For 20 silicon-doped crystals, maximum gap near the Fermi level, distance to the site's neighbours and change in volume per atom were calculated with PBE in the unnamed code. The table sums up what came out.

| crystal | crystal structure | defect | max. gap near the Fermi level (eV) | mean distance to neighbours (Å) | change in volume (%) |
|---|---|---|---|---|---|
| Al3GaO6 | Cm | Si-doped, cell of 40 atoms | 3.45 | 1.67 | 1.44 |
| AlGa2N3 | P6_3mc | Si-doped, cell of 36 atoms | 1.96 | 1.79 | -0.02 |
| Al2GaN3 | Cm | Si-doped, cell of 36 atoms | 3.14 | 1.79 | 0.03 |
| AlN | wurtzite | Si-doped, cell of 48 atoms | 3.97 | 1.80 | 0.16 |
| AlGaIn2N4 | I-4 | Si-doped, cell of 32 atoms | 0.94 | 1.80 | -0.79 |
| GaN | zinc blende | Si-doped, cell of 54 atoms | 1.53 | 1.80 | -0.06 |
| Ga5InN6 | P3m1 | Si-doped, cell of 36 atoms | 0.33 | 1.81 | -0.33 |
| In2O3 | R-3c | Si-doped, cell of 30 atoms | 0.81 | 1.88 | -2.62 |
| Ge3C5 | P-43m | Si-doped, cell of 64 atoms | 1.12 | 1.90 | -0.46 |
| Ca2Be4As3P | Cm | Si-doped, cell of 50 atoms | 0.51 | 2.28 | -0.19 |
| BAs | zinc blende | Si-doped, cell of 54 atoms | 1.13 | 2.29 | 1.79 |
| GaP | wurtzite | Si-doped, cell of 36 atoms | 1.11 | 2.39 | 0.44 |
| Ga3As2P | I-4m2 | Si-doped, cell of 30 atoms | 0.65 | 2.40 | -0.26 |
| Al2Ga4As3P3 | Cm | Si-doped, cell of 36 atoms | 1.04 | 2.41 | 0.51 |
| Al2Ga5As6P | R3m | Si-doped, cell of 42 atoms | 0.53 | 2.43 | 0.40 |
| Al4SbAs2P | P-42m | Si-doped, cell of 64 atoms | 0.61 | 2.46 | 0.38 |
| Al6Sb3AsP2 | Cm | Si-doped, cell of 48 atoms | 0.48 | 2.47 | -0.30 |
| AlGaSbAs | R3m | Si-doped, +0.8% biaxial strain in the (0001) plane, cell of 28 atoms | 0.41 | 2.47 | 0.23 |
| B2Te5 | I4/m | Si-doped, cell of 28 atoms | 0.66 | 2.56 | 1.37 |
| NaSnP | Cmc2_1 | Si-doped, +1% biaxial strain in the (10-10) plane, cell of 24 atoms | 0.35 | 2.83 | 1.40 |

Si-doped AlN comes out on top for maximum gap near the Fermi level with 3.97 eV, while Si-doped Ga5InN6 sits at the bottom with 0.33 eV. Sorting by maximum gap near the Fermi level mostly sorts by distance to the site's neighbours in reverse: crystals with a larger maximum gap near the Fermi level generally show a smaller distance to the site's neighbours. Compare Si-doped B2Te5 with Si-doped Ga5InN6: Si-doped B2Te5 has the larger maximum gap near the Fermi level, 0.66 eV against 0.33 eV, and still its distance to the site's neighbours is larger, 2.56 Å against 1.81 Å. For maximum gap near the Fermi level, the mean is 1.98 eV across the 6 crystals that contain nitrogen and 0.92 eV across the others.